For 11 films that contain germanium, the table gives the band gap and electron affinity as LDA calculations in SIESTA 5.4.2 yield them. All calculations start from structures that r2SCAN had already relaxed.

```
crystal,crystal structure,film,band gap (eV),electron affinity (eV)
Ge2SnO6(001),C2/c,10.6 Å,1.07,6.25
GeO2(101),rutile,9.7 Å,1.40,6.08
Ge3N4(0001),P6_3/m,4.6 Å,0.46,5.78
Al4GeO8(001),C2/m,7.6 Å,1.76,5.16
Ge2N2O(110),Cmc2_1,19.7 Å,2.14,4.59
Ge3C2(110),Imm2,11.4 Å,0.21,4.58
Ge4SnTe4Se(11-20),R3m,6.3 Å,0.74,4.47
Sc2GeTe3Se(010),Imm2,11.6 Å,0.41,4.43
GeSnSeS(11-20),R3m,4.0 Å,1.10,3.82
SiGe(11-20),wurtzite,"5.9 Å, H-capped",2.15,3.00
Ca2Ge(010),Pnma,4.8 Å,0.31,0.82
```

Across the table, the band gap and the electron affinity appear unrelated. Of the crystals in the table, 4 contain oxygen. Their mean band gap is 1.59 eV, against 0.77 eV for the remainder.